Computed values for crystals of space group Pmn2_1: mean nearest-neighbour distances

Calculations with PBE in Quantum ESPRESSO 7.5 gave the mean nearest-neighbour distances of 16 crystals of space group Pmn2_1. The table below shows the results. Unlike the other values, the mean atomic mass follows directly from the formula.

```
crystal     mean nearest-neighbour distance (Å)  mean atomic mass (u)
Ni2W2CS                                    2.03                    88
CoCuSi2                                    2.29                    45
Co2SeC                                     2.00                    52
Pt2GePb                                    2.65                   167
ZrPtSi2                                    2.60                    86
TiWO5                                      1.81                    45
NiPdGe2                                    2.43                    78
TiPtSi2                                    2.53                    75
CoNiGe2                                    2.34                    66
SnSiO4                                     1.87                    35
PdRuGe2                                    2.49                    88
TaVO5                                      1.79                    45
NbPd2MoSi2                                 2.49                    76
TiSiO4                                     1.84                    23
TiNbO4                                     1.99                    34
Al2SeS                                     2.36                    41
```

The mean nearest-neighbour distance ranges from 1.79 Å for TaVO5 to 2.65 Å for Pt2GePb. The mean atomic mass and the mean nearest-neighbour distance tend to rise together. A higher mean atomic mass usually goes with a larger mean nearest-neighbour distance. The tendency does not hold for Ni2W2CS and TiPtSi2. The mean atomic mass of Ni2W2CS is higher: 88 u against 75 u. But its mean nearest-neighbour distance is smaller: 2.03 Å against 2.53 Å.